## Calculated maximum atomic spin moment, volume per atom and density for crystals that contain chromium

Each of the 8 crystals that contain chromium in the table was calculated with PBE in the unnamed plane-wave code, and the table gives the resulting maximum atomic spin moment, volume per atom and density.

```
crystal          max. spin moment of an atom (μB)  volume per atom (Å³)  density (g/cm³)
CrW2N3 (Cm)                                 1.788                 9.838            12.99
Cr3MoO8 (Pm)                                2.057                11.184             4.70
Cr2Fe2Ni (Fmm2)                             2.447                11.360             8.02
CrCoSi2 (P2_1)                              0.443                11.578             5.99
CrNiAs (P-62m)                              2.800                13.470             7.63
CrPtAs (P-62m)                              3.111                15.938            11.18
CrAlCdS4 (Imma)                             2.694                19.713             3.85
VCrCd2Pt2 (Cm)                              3.352                20.038             9.92
```

- The largest maximum atomic spin moment in the table belongs to VCrCd2Pt2 (3.352 μB), the smallest to CrCoSi2 (0.443 μB).
- In most pairs of crystals, the one with the larger maximum atomic spin moment also has the larger volume per atom.
- The comparison of Cr3MoO8 with CrCoSi2 runs against the tendency: the maximum atomic spin moment of Cr3MoO8 is larger (2.057 μB against 0.443 μB), whereas its volume per atom is smaller (11.184 Å³ against 11.578 Å³).

Measured volumes are usually slightly smaller than those calculated with PBE, so the calculated densities tend to be slightly too low.